Computed defect formation energy and maximum atomic spin moment for boron interstitials

The table that follows reports the defect formation energy and maximum atomic spin moment of 10 boron interstitials, each calculated with PBEsol in VASP.

\begin{tabular}{lrrrr}
\hline
crystal & crystal structure & defect & defect formation energy (eV) & max. spin moment of an atom (μB) \\
\hline
MnB2 & P6/mmm & B interstitial, cell of 25 atoms & 3.97 & 2.119 \\
Cr2S3 & R-3 & B interstitial, cell of 31 atoms & 2.05 & 2.529 \\
Co3W & P6\_3/mmc & B interstitial, cell of 25 atoms & 0.87 & 0.178 \\
FeNi & P4/mmm & B interstitial, cell of 33 atoms & 0.56 & 2.551 \\
BaB2S4 & Cc & B interstitial, cell of 29 atoms & 2.58 & 0.254 \\
LaBN2 & P-1 & B interstitial, cell of 25 atoms & 3.46 & 0.168 \\
FeCo & CsCl type & B interstitial, cell of 33 atoms & 1.06 & 2.682 \\
Al5BN6 & R3 & B interstitial, cell of 49 atoms & 4.76 & 0.246 \\
EuB6 & Pm-3m & B interstitial, cell of 29 atoms & 4.32 & 6.473 \\
GaBSb2 & P-4m2 & B interstitial, cell of 33 atoms & 2.17 & 0.122 \\
\hline
\end{tabular}

The highest defect formation energy in the table belongs to the B interstitial in Al5BN6 (4.76 eV), and the lowest belongs to the B interstitial in FeNi (0.56 eV). The data give no clear sign that the defect formation energy depends on the maximum atomic spin moment in this set. The 6 crystals that contain boron have a mean defect formation energy of 3.54 eV, while the others average 1.14 eV.

The defects studied carry no charge, and their energies are for atoms exchanged with the pure elements.